### Fermi velocity and maximum atomic spin moment of crystals of space group R-3m

What this table holds is the Fermi velocity and maximum atomic spin moment of 10 crystals of space group R-3m. None of it is measured: every value comes from r2SCAN calculations run in VASP 6.6.1. The geometries used here come from an earlier relaxation with PBE.

```
crystal,mean Fermi velocity (×10⁵ m/s),max. spin moment of an atom (μB)
PrY,1.30,2.183
VCoN2,2.21,1.374
VCdN2,2.23,1.051
GdY,3.33,7.233
Co3Pd,3.36,2.018
CrPd3,3.47,3.110
CoPd,3.64,2.119
CoIr,3.99,2.096
MnW,4.26,2.802
CoCu3,5.75,1.929
```

If you run down the column, CoCu3 has the highest Fermi velocity at 5.75 ×10⁵ m/s, and PrY has the lowest at 1.30 ×10⁵ m/s. If you try to line up the Fermi velocities against the maximum atomic spin moments, no clear pattern comes out for these crystals. For GdY and Co3Pd the Fermi velocity barely differs (3.33 ×10⁵ m/s, 3.36 ×10⁵ m/s), whereas the maximum atomic spin moment clearly does (7.233 μB, 2.018 μB).